The table lists the surface energy and mean nearest-neighbour distance of 17 films with (100) faces. All values come from calculations with PET-OMat-S in UPET.

```
crystal          crystal structure    film  surface energy (J/m²)  mean nearest-neighbour distance (Å)
CeIr2P2(100)                P4/nmm   4.1 Å                    1.1                               2.4656
NiPtGe2(100)                Pmn2_1   3.6 Å                    0.8                               2.4673
Al2GaSbAs2(100)              I-4m2   8.4 Å                    0.6                               2.5085
TiO2(100)                     C2/m  17.5 Å                    0.7                               1.8576
YSc4N5(100)                   C2/m   4.7 Å                    2.9                               2.0462
CoIrSi2(100)                  P2_1   4.6 Å                    1.6                               2.3276
PrAl3Cu(100)                  I4mm   4.2 Å                    1.3                               2.5950
MgZn4S5(100)                  Imm2   3.8 Å                    0.3                               2.2818
SnSb(100)                   P4/mmm   9.3 Å                    0.3                               3.0213
NiIrGe2(100)                Pmn2_1   5.4 Å                    1.5                               2.4144
MgGaN(100)                  P4/nmm   7.9 Å                    1.1                               1.9439
W2Mo3(100)                    C2/m   6.4 Å                    3.0                               2.6076
Ni2Si(100)                    Pnma   9.8 Å                    1.8                               2.3114
AlCo2Ni(100)                I4/mmm   5.3 Å                    2.3                               2.4814
Si3C(100)                   Pmn2_1   8.4 Å                    1.3                               1.8665
BaZn2Ga2(100)               P4/nmm   6.8 Å                    0.6                               2.7875
NiGe(100)                     Pnma  13.3 Å                    1.6                               2.3687
```

The table reveals no clear link between the surface energy and the mean nearest-neighbour distance.